# Calculated minimum direct gap, density, effective hole mass and volume per atom of crystals of space group P6_3mc

All values in the table were calculated with HSE06 in VASP and give the minimum direct gap, density, effective hole mass and volume per atom of 6 crystals of space group P6_3mc.

```
crystal,minimum direct gap (eV),density (g/cm³),hole mass (mₑ),volume per atom (Å³)
CaGaAsO,2.5,4.375,0.2,19.05
CaInAsO,1.6,4.764,0.2,21.42
CaAlAsO,3.2,3.513,0.3,18.67
ZnS,3.3,4.058,0.4,19.94
SiC,4.4,3.244,0.6,10.26
CuCSN,3.6,2.820,0.8,17.91
```

In general, the effective hole mass is smaller for crystals whose density is higher. ZnS runs against this tendency: its density is higher than that of CaAlAsO (4.058 g/cm³ vs. 3.513 g/cm³), but its effective hole mass is larger (0.4 mₑ vs. 0.3 mₑ). For the 3 crystals that contain calcium, the mean density is 4.217 g/cm³, compared with 3.374 g/cm³ for the rest. In the series CaAlAsO 3.513 g/cm³, CaGaAsO 4.375 g/cm³, CaInAsO 4.764 g/cm³, one element moves down its group and the density increases at each step.